Table of density and volume per atom for elemental crystals

Listed here are 11 elemental crystals with their density and volume per atom. The values were calculated with PBEsol+rVV10, using Quantum ESPRESSO 7.5.

```
crystal,density (g/cm³),volume per atom (Å³)
Na (P6_3/mmc),1.1,34.97
Na (bcc),1.1,34.91
Sb (Pm-3m),7.2,27.96
Sb (fcc),8.0,25.21
Hf (fcc),14.1,20.98
Nb (fcc),8.7,17.72
Nb (bcc),8.9,17.24
Ga (I4/mmm),6.8,16.99
Pt (bcc),21.9,14.77
Ir (fcc),23.1,13.79
Rh (hcp),12.8,13.31
```

The volume per atom ranges from 13.31 Å³ for Rh to 34.97 Å³ for Na (P6_3/mmc). There is a general tendency for the volume per atom to be smaller in crystals with a higher density. Compared with Ga, Hf has the higher density (14.1 g/cm³ against 6.8 g/cm³) and yet the larger volume per atom (20.98 Å³ against 16.99 Å³). The greater density of Hf compared with Ga, despite its larger volume per atom, follows from its higher mean atomic mass: 178.49 u as opposed to 69.72 u. Since density is mean atomic mass over volume per atom, the heavier atoms more than offset the extra volume.